## Ionisation energy and band gap of sheets that contain indium

For 11 sheets that contain indium, the ionisation energy and band gap were calculated with HSE06. The calculations were run in VASP 6.6.1, and the results are collected in the table below. The crystal structures had been relaxed with PBE+D3(BJ) before these calculations.

```
crystal                             form  ionisation energy (eV)  band gap (eV)
GaInTe2                     single layer                   5.797           2.19
GaInSeS                         2 layers                   6.344           2.04
InBiTeSe2                   single layer                   5.675           0.96
InAgCl4                     single layer                   7.626           3.51
InCuTe2                         2 layers                   4.934           1.28
InSe          parallel, Se over a hollow                   6.047           1.77
InS                             3 layers                   6.456           2.07
InAgI4                      single layer                   6.298           1.65
InTe       turned 180°, Te over a hollow                   5.280           1.50
Ga5InTe6                        2 layers                   5.273           1.82
InClO                       single layer                   8.724           4.14
```

A higher ionisation energy usually goes together with a larger band gap in this table. GaInSeS and GaInTe2 run against this tendency. GaInSeS has the higher ionisation energy (6.344 eV against 5.797 eV), yet its band gap is smaller (2.04 eV against 2.19 eV). The mean ionisation energy is 5.392 eV for the 5 crystals that contain tellurium. It is 6.916 eV for all other crystals in the table. The ionisation energy ranges from 4.934 eV for InCuTe2 to 8.724 eV for InClO.